### Calculated ionisation energy and surface energy of films that contain phosphorus

Below are the ionisation energy and surface energy of 14 films that contain phosphorus. None of these numbers comes from experiment. They were all calculated in Quantum ESPRESSO at the PBEsol level.

| crystal | crystal structure | film | ionisation energy (eV) | surface energy (J/m²) |
|---|---|---|---|---|
| NiP2O6(11-20) | P-31m | 9.0 Å | 6.8 | 1.27 |
| Al2GaAs2P(11-20) | P3m1 | 4.0 Å | 5.6 | 0.68 |
| Al3Ga2AsP4(11-20) | R3m | 5.8 Å | 5.5 | 0.96 |
| AlGaSbP(11-20) | P3m1 | 4.1 Å | 5.5 | 0.46 |
| AlIn2P3(100) | Imm2 | 8.1 Å | 5.4 | 0.76 |
| GaIn3P4(010) | Cm | 10.2 Å | 5.3 | 0.62 |
| Al3Ga2As3P2(100) | Imm2 | 5.9 Å | 5.3 | 0.88 |
| In2SbP(11-20) | P3m1 | 4.4 Å | 5.3 | 0.37 |
| GaInBP3(11-20) | P3m1 | 7.5 Å | 5.2 | 0.42 |
| Al4GaSb2P3(11-20) | R3m | 6.1 Å | 5.1 | 0.72 |
| In3SbAsP(010) | Cm | 4.4 Å | 5.1 | 0.44 |
| GaInAsP(010) | Pm | 10.2 Å | 5.1 | 0.65 |
| Al4GaSb3P2(11-20) | R3m | 6.2 Å | 5.0 | 0.66 |
| SrLi4P2(10-10) | R-3m | 6.1 Å | 3.0 | 1.05 |

In this table, knowing the surface energy of a crystal tells you little about its ionisation energy. The two are not clearly linked. For NiP2O6(11-20) the ionisation energy is 6.8 eV. No crystal in the table goes above that. For SrLi4P2(10-10) it is 3.0 eV, and none goes below.